Calculated density and volume per atom of crystals of four elements

For 10 crystals of four elements, the density and volume per atom listed here were calculated with PBEsol, using VASP 6.6.1.

```json
[
  {"crystal": "TiAl4CoNi2 (Pm)", "density (g/cm³)": 4.965, "volume per atom (Å³)": 13.885},
  {"crystal": "Y2AlCu3O6 (C2/m)", "density (g/cm³)": 5.148, "volume per atom (Å³)": 13.210},
  {"crystal": "MgZn2SnO4 (P-42m)", "density (g/cm³)": 5.211, "volume per atom (Å³)": 13.454},
  {"crystal": "In4SbAs2P (Pm)", "density (g/cm³)": 5.443, "volume per atom (Å³)": 29.051},
  {"crystal": "SrTaP2I (Ima2)", "density (g/cm³)": 5.805, "volume per atom (Å³)": 26.171},
  {"crystal": "Sr2CuAsO6 (Fm-3m)", "density (g/cm³)": 6.023, "volume per atom (Å³)": 11.295},
  {"crystal": "SrLaFe2O6 (R32)", "density (g/cm³)": 6.550, "volume per atom (Å³)": 11.009},
  {"crystal": "KLaAu4O8 (I-4)", "density (g/cm³)": 9.273, "volume per atom (Å³)": 13.992},
  {"crystal": "TiTaCu2Ag (I4mm)", "density (g/cm³)": 10.537, "volume per atom (Å³)": 14.617},
  {"crystal": "NiPd2IrGe2 (P-6m2)", "density (g/cm³)": 12.149, "volume per atom (Å³)": 13.873}
]
```

With 12.149 g/cm³, NiPd2IrGe2 has the highest density in the table, and TiAl4CoNi2 has the lowest, at 4.965 g/cm³. Here the volume per atom and the density appear to vary independently of each other. The density of a crystal is the mean atomic mass over the volume per atom, and for masses in u and volumes in Å³ a factor of 1.6605 converts the result to g/cm³.